### Point defects in crystals that contain thorium and their calculated change in volume per atom and density of states near the Fermi level

Calculations with r2SCAN, carried out in the unnamed code, provide the change in volume per atom and density of states near the Fermi level of the 7 point defects in crystals that contain thorium listed in the table below.

\begin{tabular}{lrrrr}
\hline
crystal & crystal structure & defect & change in volume (\%) & DOS within 0.4 eV of the Fermi level (states/eV per atom) \\
\hline
ThN & rock salt & Cl-doped, cell of 32 atoms & 1.744 & 0.42 \\
ThAl8Pd4 & I4/mmm & Ag-doped, cell of 26 atoms & 0.913 & 0.31 \\
ThRh2Si2 & I4/mmm & Ga-doped, cell of 25 atoms & 0.764 & 0.51 \\
ThPd & Pnma & Au-doped, cell of 32 atoms & 0.480 & 0.83 \\
ThNi2Ge2 & I4/mmm & Ga-doped, +0.75\% biaxial strain in the (001) plane, cell of 25 atoms & 0.030 & 0.67 \\
Th5Bi3 & P6\_3/mcm & La-doped, cell of 32 atoms & -0.077 & 1.12 \\
ThTiB4 & Cmmm & 3.12\% C & -0.653 & 0.26 \\
\hline
\end{tabular}

Among these crystals, the change in volume per atom is largest for Cl-doped ThN (1.744 %) and smallest for ThTiB4 with 3.12% C (-0.653 %). For the crystals considered here, the density of states near the Fermi level and the change in volume per atom vary largely independently of each other.